### Computed density of states near the Fermi level and work function for films with (010) faces

The density of states near the Fermi level and work function given here for 11 films with (010) faces are results of PBEsol calculations run in VASP.

```
crystal          crystal structure                     film  DOS within 0.2 eV of the Fermi level (states/eV per atom)  work function (eV)
NiCu3Ag2(010)                    –  11 Å, Ag at the surface                                                        0.4                4.57
Al3CoNiPt(010)                Amm2                    4.1 Å                                                        0.7                4.87
NaO2(010)                     Pnnm                    5.6 Å                                                        1.2                4.83
Ta4V(010)                     Fmmm                    9.2 Å                                                        1.3                4.86
Cu2Pt(010)                  P2_1/m                    6.8 Å                                                        0.5                4.73
ZrTaC2(010)                   C2/m                    4.8 Å                                                        0.4                3.77
NbVS4(010)                    Cmmm                    4.1 Å                                                        1.3                5.44
ZrHf2Ti2N5(010)               Imm2                    6.6 Å                                                        0.4                2.42
Ti2AlSi3(010)                 Amm2                    3.6 Å                                                        1.0                4.50
Ta3B4(010)                    Immm                    4.9 Å                                                        0.7                4.61
TiNbAl6(010)                  C2/m                    9.5 Å                                                        0.6                4.41
```

The largest work function in the table belongs to NbVS4(010), at 5.44 eV, and the smallest to ZrHf2Ti2N5(010), at 2.42 eV. Most crystals with a larger work function also show a higher density of states near the Fermi level.

Cu2Pt(010) and Ti2AlSi3(010) are one exception to this tendency: Cu2Pt(010) has the larger work function (4.73 eV against 4.50 eV), yet its density of states near the Fermi level is lower (0.5 states/eV per atom against 1.0 states/eV per atom). Another exception concerns NiCu3Ag2(010) and TiNbAl6(010). The work function of NiCu3Ag2(010) is larger (4.57 eV against 4.41 eV), but its density of states near the Fermi level is lower (0.4 states/eV per atom against 0.6 states/eV per atom for TiNbAl6(010)). The work function is almost equal for Al3CoNiPt(010) and NaO2(010), at 4.87 eV and 4.83 eV. Their densities of states near the Fermi level differ clearly, at 0.7 states/eV per atom and 1.2 states/eV per atom. For the 3 crystals that contain titanium, the mean work function is 3.78 eV, against 4.71 eV for the rest.